Crystals that contain zinc: computed elastic constant C13, maximum zone-centre phonon frequency without LO shift, density and Young's modulus

Calculations with Stillinger-Weber in LAMMPS 22 Jul 2025 were carried out for 12 crystals that contain zinc, and the resulting elastic constant C13, maximum zone-centre phonon frequency without LO shift, density and Young's modulus are collected in the table.

| crystal | structure | C13 (GPa) | max. phonon at Γ, no LO shift (cm⁻¹) | density (g/cm³) | Young's modulus (GPa) |
|---|---|---|---|---|---|
| Zn2CdHgTe4 | P3m1 | 31.9 | 268.46 | 6.399 | 50 |
| Zn3Cd2Te5 | R3m | 31.6 | 269.56 | 5.769 | 54 |
| Zn4HgTe2Se3 | R3m | 44.6 | 322.19 | 6.149 | 68 |
| Zn5Cd2Se7 | R3m | 37.2 | 328.85 | 5.440 | 77 |
| Zn2Cd2Te2SeS | P3m1 | 37.4 | 410.44 | 5.486 | 73 |
| Zn5CdTe3S3 | P3m1 | 58.8 | 437.08 | 5.135 | 86 |
| Zn3Cd2TeS4 | R3m | 57.3 | 443.55 | 4.818 | 92 |
| Zn3HgSeS3 | R3m | 59.5 | 445.41 | 5.414 | 87 |
| Zn4CdTeS4 | R3m | 62.0 | 446.71 | 4.621 | 100 |
| CdZnS2 | R3m | 48.9 | 448.47 | 4.533 | 99 |
| Zn6Hg2SeS7 | P3m1 | 62.0 | 458.31 | 5.301 | 75 |
| Zn4CdS5 | R3m | 58.3 | 463.09 | 4.280 | 78 |

Where a crystal has a higher maximum zone-centre phonon frequency without LO shift than another, its elastic constant C13 is in most cases higher as well. A counterexample is given by CdZnS2 and Zn5CdTe3S3. Although CdZnS2 has the higher maximum zone-centre phonon frequency without LO shift (448.47 cm⁻¹ against 437.08 cm⁻¹), a lower elastic constant C13 is obtained for it (48.9 GPa against 58.8 GPa). Of the crystals listed, 8 contain sulfur. Their mean elastic constant C13 is 55.5 GPa, against 36.3 GPa for the remainder. Similar maximum zone-centre phonon frequency without LO shift does not mean similar elastic constant C13 here: Zn4CdTeS4 and CdZnS2 are at 446.71 cm⁻¹ and 448.47 cm⁻¹ in maximum zone-centre phonon frequency without LO shift, but at 62.0 GPa and 48.9 GPa in elastic constant C13.